Calculated maximum atomic spin moment, change in volume per atom and distance to the site's neighbours across point defects in crystals that contain oxygen

The table below lists the maximum atomic spin moment, change in volume per atom and distance to the site's neighbours of 11 point defects in crystals that contain oxygen, all calculated with PBE in Quantum ESPRESSO 7.5.

```
crystal    crystal structure                                                                defect  max. spin moment of an atom (μB)  change in volume (%)  mean distance to neighbours (Å)
Na5MnO4               Pmn2_1                                                               6.25% N                             2.783                  0.50                             1.73
HfWO4                   Cmmm                                            Cr-doped, cell of 24 atoms                             2.533                 -1.03                             2.06
VO2                   rutile                                                                25% Cr                             2.095                 -0.26                             1.95
TiTa2NiO8               Imm2                                             W-doped, cell of 36 atoms                             1.435                 -0.46                             1.95
HfVO4                 Pmn2_1                                             W-doped, cell of 24 atoms                             1.272                  2.51                             1.95
TiGeO4                  Cmmm                                             V-doped, cell of 24 atoms                             0.688                 -0.96                             1.94
WO3                  P-42_1m                                                               8.33% N                             0.579                  0.81                             1.91
LaTaO4                Cmc2_1                                             N-doped, cell of 24 atoms                             0.566                 -0.20                             2.07
Ba2ZrPbO6             P4/mmm                                            As-doped, cell of 40 atoms                             0.303                  4.34                             2.45
CaTi2PbO6               P4mm                                            In-doped, cell of 40 atoms                             0.182                 -0.15                             2.61
NaAlO2                  R-3m  Cd-doped, +1.2% biaxial strain in the (0001) plane, cell of 28 atoms                             0.123                  1.33                             2.19
```

The largest distance to the site's neighbours in the table belongs to In-doped CaTi2PbO6 (2.61 Å). The smallest distance to the site's neighbours belongs to Na5MnO4 with 6.25% N (1.73 Å). On the whole, distance to the site's neighbours and maximum atomic spin moment pull in opposite directions here: where the distance to the site's neighbours is larger, the maximum atomic spin moment is usually smaller.

Exceptions exist. Take Cr-doped HfWO4: its distance to the site's neighbours, 2.06 Å, is larger than that of WO3 with 8.33% N, 1.91 Å. Yet its maximum atomic spin moment, 2.533 μB, is larger than that of WO3 with 8.33% N, 0.579 μB. The distance to the site's neighbours of Cr-doped HfWO4 is 2.06 Å, almost the same as the 2.07 Å of N-doped LaTaO4. Their maximum atomic spin moment values are clearly apart, though, at 2.533 μB and 0.566 μB.